The following 13 films with (10-10) faces were calculated with HSE03, using VASP 6.6.1. For each crystal the table shows the ionisation energy, electron affinity and minimum direct gap. Before these calculations, the structures were relaxed with a different method, PBEsol.

```
crystal                 crystal structure                    film  ionisation energy (eV)  electron affinity (eV)  minimum direct gap (eV)
SiC(10-10)                         P6_3mc         5.3 Å, H-capped                    5.62                   1.647                    3.970
MgO(10-10)                       wurtzite                   5.7 Å                    6.51                   2.373                    4.258
AlF3(10-10)                          R-3c                   7.1 Å                   11.30                   3.300                    8.000
AlGaCu2O4(10-10)                    P-3m1                  12.6 Å                    5.65                   3.546                    2.717
AlAs(10-10)                      wurtzite                  17.4 Å                    5.67                   3.642                    2.184
Al2Ga2In2Sb3As3(10-10)                  –  7 Å, Sb at the surface                    4.29                   3.665                    0.624
CdTe(10-10)                      wurtzite                  11.9 Å                    5.60                   3.720                    1.881
AlGaInAs3(10-10)                        –  7 Å, As at the surface                    5.18                   3.744                    1.441
CuH(10-10)                       wurtzite                  12.2 Å                    4.98                   3.770                    1.762
Al2Ga2In2As3P3(10-10)                   –   7 Å, P at the surface                    5.61                   3.849                    1.765
Pb3SeS2(10-10)                      P-3m1                  14.6 Å                    4.98                   3.872                    1.111
InAs(10-10)                      wurtzite                  14.9 Å                    5.09                   4.170                    0.923
HgTe(10-10)                      wurtzite                  12.0 Å                    5.15                   4.315                    0.831
```

The minimum direct gap and the ionisation energy tend to go together in this table: a larger minimum direct gap usually comes with a higher ionisation energy. Compare CuH(10-10) with HgTe(10-10). Although CuH(10-10) has the larger minimum direct gap (1.762 eV versus 0.831 eV), its ionisation energy of 4.98 eV is lower than the 5.15 eV of HgTe(10-10). Another exception is found for SiC(10-10) and AlAs(10-10). With 3.970 eV, SiC(10-10) has a larger minimum direct gap than AlAs(10-10) with 2.184 eV, while the ionisation energy of SiC(10-10) (5.62 eV) is lower than that of AlAs(10-10) (5.67 eV). The 4 crystals that contain indium have a mean minimum direct gap of 1.188 eV, compared with 2.968 eV for the others. Of all the crystals listed, AlF3(10-10) has the largest minimum direct gap, at 8.000 eV. The smallest value belongs to Al2Ga2In2Sb3As3(10-10), at 0.624 eV.